I calculated the density of states near the Fermi level, distance to the site's neighbours and change in volume per atom of 14 point defects in crystals that contain sulfur with r2SCAN+D3(BJ). The program used was VASP 6.6.1. The results are collected in the table.

| crystal | crystal structure | defect | DOS within 0.4 eV of the Fermi level (states/eV per atom) | mean distance to neighbours (Å) | change in volume (%) |
|---|---|---|---|---|---|
| Pt3Se5S | Cm | P-doped, cell of 27 atoms | 0.174 | 2.3982 | -3.65 |
| TiMoSe2S2 | P3m1 | P-doped, cell of 24 atoms | 0.197 | 2.4158 | -1.36 |
| TiS2 | CdI2 type | Al-doped, cell of 27 atoms | 0.147 | 2.3963 | -0.97 |
| HfTi4Se5S5 | P3m1 | 20% As | 0.284 | 2.5945 | -0.66 |
| TaWS4 | P-3m1 | N-doped, cell of 36 atoms | 0.318 | 2.0232 | -0.57 |
| Zr2Hf3Te5S5 | P3m1 | 25% Sc | 0.193 | 2.4898 | -0.40 |
| NbMoSeS3 | P3m1 | 5.56% Cl | 0.471 | 2.5078 | -0.22 |
| TaMoTeS3 | P3m1 | P-doped, cell of 24 atoms | 0.353 | 2.4567 | -0.09 |
| NbMoSe3S | P3m1 | 16.7% Ta | 0.354 | 2.5174 | 0.02 |
| Nb2CS2 | R-3m | Cl-doped, cell of 35 atoms | 0.285 | 2.6044 | 0.49 |
| Nb2W2Se7S | Pm | 7.14% Sb | 0.335 | 2.9026 | 0.60 |
| TaMoSe3S | P3m1 | As-doped, cell of 24 atoms | 0.343 | 2.5516 | 0.82 |
| TaMoS4 | Pmmn | Se-doped, cell of 24 atoms | 0.377 | 2.5651 | 1.00 |
| GeSeS | P-3m1 | Hf-doped, cell of 24 atoms | 0.165 | 2.5295 | 1.94 |

Crystals with a larger change in volume per atom tend to have a larger distance to the site's neighbours as well. This is a general trend and not a strict rule. The trend does not hold for P-doped TaMoTeS3 and HfTi4Se5S5 with 20% As. P-doped TaMoTeS3 has a change in volume per atom of -0.09 %, while HfTi4Se5S5 with 20% As has -0.66 %. However, P-doped TaMoTeS3 has a distance to the site's neighbours of 2.4567 Å, which is smaller than the 2.5945 Å of HfTi4Se5S5 with 20% As.

Of the crystals in the table, 4 contain niobium. Their mean distance to the site's neighbours is 2.6330 Å. The mean distance to the site's neighbours of all others is 2.4421 Å. The table spans values of the distance to the site's neighbours from 2.0232 Å to 2.9026 Å. The top value is found for Nb2W2Se7S with 7.14% Sb. The bottom value is found for N-doped TaWS4.